## The Debye temperature and minimum optical phonon frequency of crystals that contain nickel

The following table gives calculated Debye temperature and minimum optical phonon frequency for 8 crystals that contain nickel. The calculations used MACE-MPA-0 as implemented in MACE.

```
crystal            elastic Debye temperature (K)  min. optical phonon at Γ (cm⁻¹)
YVNi2Sn2 (R3m)                            281.06                               75
Al2NiRu (Heusler)                         513.53                              213
CrFeCoNi (Pmm2)                           490.28                              111
Co2Ni (P4/nmm)                            505.43                              108
In3NiAg (P3m1)                            208.47                               70
CoNiSiGe (P2_1)                           448.66                              129
CoNi4 (C2/m)                              509.33                              153
Fe3Ni8Ru (C2/m)                           498.39                              116
```

Al2NiRu shows the highest Debye temperature in the table (513.53 K), while In3NiAg shows the lowest Debye temperature (208.47 K). Where the Debye temperature is higher, the minimum optical phonon frequency is usually higher too. Co2Ni has a higher Debye temperature than CoNiSiGe (505.43 K against 448.66 K), yet its minimum optical phonon frequency is lower, at 108 cm⁻¹ against 129 cm⁻¹.